## Calculated formation energy, estimated Vickers hardness, Grüneisen parameter and longitudinal speed of sound of crystals that contain arsenic

Below are the formation energy, estimated Vickers hardness, Grüneisen parameter and longitudinal speed of sound of 9 crystals that contain arsenic. All values were calculated at the PBEsol level with Quantum ESPRESSO.

\begin{tabular}{lrrrr}
\hline
crystal & formation energy (eV/atom) & estimated Vickers hardness (GPa) & Grüneisen parameter at 300 K & longitudinal speed of sound (km/s) \\
\hline
Al3As2N (I-4m2) & -0.4946 & 7 & 0.7 & 6.4 \\
GaAlAs2 (P-4m2) & -0.3704 & 6 & 0.6 & 5.3 \\
Al3SbAsP (Cm) & -0.3499 & 6 & 0.4 & 5.8 \\
Ga4As3P (P-43m) & -0.3292 & 7 & 0.7 & 5.1 \\
GaAs (zinc blende) & -0.3116 & 6 & 0.8 & 4.9 \\
Al3SbAs2 (I-4m2) & -0.3064 & 5 & 0.5 & 5.3 \\
In2AsP (P3m1) & -0.1904 & 4 & 0.6 & 4.3 \\
B2SbAs (R3m) & 0.2378 & 15 & 0.9 & 6.6 \\
InB3As4 (P-43m) & 0.2773 & 10 & 0.9 & 5.9 \\
\hline
\end{tabular}

Of the crystals listed, B2SbAs has the highest longitudinal speed of sound, at 6.6 km/s, while In2AsP has the lowest, at 4.3 km/s. On the whole, the estimated Vickers hardness follows the longitudinal speed of sound: where the longitudinal speed of sound is higher, the estimated Vickers hardness is usually higher too. Compare Al3SbAsP with Ga4As3P. The longitudinal speed of sound is 5.8 km/s for Al3SbAsP and 5.1 km/s for Ga4As3P, so it is higher for Al3SbAsP, yet the estimated Vickers hardness of Al3SbAsP, 6 GPa, is lower than the 7 GPa of Ga4As3P. A comparison of Al3SbAs2 with GaAs also runs against the trend. With 5.3 km/s against 4.9 km/s, Al3SbAs2 has the higher longitudinal speed of sound, but its estimated Vickers hardness of 5 GPa is lower than that of GaAs, which is 6 GPa. The 3 crystals that contain phosphorus have a mean longitudinal speed of sound of 5.1 km/s, against 5.7 km/s for the others.